Crystals that contain nitrogen: degree of spin polarisation near the Fermi level and density of states near the Fermi level

This entry lists 13 crystals that contain nitrogen together with their degree of spin polarisation near the Fermi level and density of states near the Fermi level, which I obtained from LDA (VWN) calculations in FLEUR MaX-R8.1. I used structures relaxed with PBEsol as input for these calculations. I did not calculate the mean atomic mass. It comes from the chemical formula alone.

| crystal | mean atomic mass (u) | degree of spin polarisation (%) | DOS within 0.2 eV of the Fermi level (states/eV per atom) |
|---|---|---|---|
| GdN (rock salt) | 85.6 | 62.62 | 0.1 |
| ZrCrN2 (P-3m1) | 42.8 | 33.42 | 0.4 |
| Hf3VN4 (Pm-3m) | 80.3 | 28.05 | 0.5 |
| GdN (NiAs type) | 85.6 | 98.81 | 0.1 |
| ZrTiCr2N4 (P2/m) | 37.4 | 40.52 | 0.3 |
| Ni4N (Pm-3m) | 49.8 | 39.08 | 1.6 |
| Er3InN (Pm-3m) | 126.1 | 95.14 | 7.3 |
| HfTiCr2N4 (P2/m) | 48.3 | 45.75 | 0.3 |
| MnAg2N2 (P-3m1) | 59.7 | 38.00 | 0.4 |
| TiCr2MoN4 (P2/m) | 38.0 | 14.01 | 0.6 |
| Ti2CrN3 (P-3m1) | 31.6 | 19.45 | 0.5 |
| SmGd2AlN (P4/mmm) | 101.2 | 76.79 | 2.6 |
| Co3InN (Pm-3m) | 61.1 | 24.66 | 0.8 |

In this set the degree of spin polarisation near the Fermi level is lowest for TiCr2MoN4 (14.01 %) and highest for GdN (NiAs type) (98.81 %). Crystals with a higher degree of spin polarisation near the Fermi level mostly have a higher mean atomic mass as well, though not without exceptions. An exception I find is ZrTiCr2N4, whose degree of spin polarisation near the Fermi level (40.52 %) is higher than that of Co3InN (24.66 %) while its mean atomic mass (37.4 u) is lower than that of Co3InN (61.1 u). Another case that does not fit is HfTiCr2N4 compared with Hf3VN4. The degree of spin polarisation near the Fermi level of HfTiCr2N4 is higher (45.75 % for HfTiCr2N4, 28.05 % for Hf3VN4), while its mean atomic mass is lower (48.3 u for HfTiCr2N4, 80.3 u for Hf3VN4). I get a mean degree of spin polarisation near the Fermi level of 79.41 % for the 3 crystals that contain gadolinium and 37.81 % for the remaining ones.